Distance to the site's neighbours, gap between filled and empty levels and change in volume per atom of point defects in crystals that contain oxygen

The table below gathers 8 point defects in crystals that contain oxygen and gives their distance to the site's neighbours, gap between filled and empty levels and change in volume per atom, all calculated with N12 in VASP 6.6.1.

| crystal | crystal structure | defect | mean distance to neighbours (Å) | gap between filled and empty levels (eV) | change in volume (%) |
|---|---|---|---|---|---|
| TaInO4 | P2/c | Zn-doped, cell of 24 atoms | 2.1309 | 0.0 | -1.02 |
| LiNbO3 | R3c | 12.5% Ru | 2.0855 | 0.0 | -0.24 |
| In2O3 | R-3c | 3.57% Au | 2.2237 | 0.3 | 0.16 |
| BaSrCa2Sb2O | I4mm | N-doped, cell of 35 atoms | 2.4171 | 0.0 | 0.30 |
| AlAgO2 | P6_3/mmc | Ga-doped, cell of 32 atoms | 1.9666 | 1.7 | 1.24 |
| Ca3SiO | Imma | Bi-doped, cell of 40 atoms | 3.3723 | 0.0 | 1.31 |
| BaNiO3 | P6_3mc | Pt-doped, cell of 30 atoms | 2.0039 | 1.1 | 3.05 |
| ZrSiO4 | I4_1/amd | Bi-doped, cell of 48 atoms | 2.0268 | 0.5 | 3.85 |

As a rule, crystals with a larger gap between filled and empty levels here have a smaller distance to the site's neighbours, though the pattern is not without exceptions. In2O3 with 3.57% Au and LiNbO3 with 12.5% Ru go against the tendency: In2O3 with 3.57% Au has the larger gap between filled and empty levels of the two (0.3 eV against 0.0 eV), while its distance to the site's neighbours is larger (2.2237 Å against 2.0855 Å).